**Values of maximum gap near the Fermi level and defect formation energy in a set of point defects in crystals that contain lead**

All entries in the table come from r2SCAN calculations in GPAW and give the maximum gap near the Fermi level and defect formation energy of 18 point defects in crystals that contain lead.

\begin{tabular}{lrrrr}
\hline
crystal & crystal structure & defect & max. gap near the Fermi level (eV) & defect formation energy (eV) \\
\hline
ZrTiPb2O6 & P4mm & O vacancy (next to 2 Ti), cell of 29 atoms & 1.293 & 5.0 \\
PbSe & rock salt & Se-on-Pb antisite, cell of 32 atoms & 0.343 & 4.5 \\
PbSb2O6 & P-31m & O vacancy, cell of 26 atoms & 1.887 & 3.8 \\
Li2GePbS4 & I-42m & Li vacancy, cell of 31 atoms & 2.584 & 3.6 \\
Mg2Pb2Se3S & Cm & S vacancy (next to 3 Mg and 3 Pb), cell of 31 atoms & 0.654 & 3.0 \\
Pb3TeSeS & P3m1 & Se-on-Pb antisite (next to 3 S and 3 Se), cell of 24 atoms & 0.742 & 2.5 \\
MgSn2Pb3Se6 & P3m1 & Se vacancy (site 5 of 6), cell of 35 atoms & 0.257 & 2.4 \\
Pb2TeSe & P4mm & Pb vacancy (next to 4 Se and 2 Te), cell of 31 atoms & 0.833 & 2.4 \\
HgPbS2 & R3m & Hg vacancy, cell of 27 atoms & 1.526 & 2.3 \\
Pb3TeSe2 & P2/m & Te vacancy, cell of 23 atoms & 0.430 & 2.1 \\
PbSnS2 & Amm2 & Pb vacancy, cell of 23 atoms & 0.996 & 2.1 \\
Pb5Se2S3 & R-3m & S interstitial, cell of 31 atoms & 0.752 & 1.2 \\
Sn4PbTe5 & I4/mmm & Sn vacancy (site 2 of 2), cell of 29 atoms & 0.451 & 1.0 \\
Zn2Pb6Se5S3 & Pm & Se-on-S antisite (next to 3 Zn), cell of 32 atoms & 0.977 & 0.0 \\
Ge2PbTe2Se & P3m1 & Se-on-Te antisite (6-fold site), cell of 24 atoms & 0.789 & -0.2 \\
Pb2TeS & R-3m & S-on-Te antisite, cell of 28 atoms & 0.933 & -0.2 \\
PbS & rock salt & Li interstitial, cell of 33 atoms & 0.513 & -0.2 \\
Pb4Te2SeS & Pmm2 & S-on-Te antisite (site 1 of 2), cell of 32 atoms & 0.635 & -0.3 \\
\hline
\end{tabular}

The Se vacancy in MgSn2Pb3Se6 sits at the bottom of the maximum gap near the Fermi level range with 0.257 eV, and the Li vacancy in Li2GePbS4 at the top with 2.584 eV. Within these crystals, the defect formation energy gives little guide to the maximum gap near the Fermi level. For the 10 crystals that contain selenium, the mean maximum gap near the Fermi level comes to 0.641 eV. The other crystals average 1.273 eV. Defect energies are for neutral defects, with atoms exchanged with the pure elements.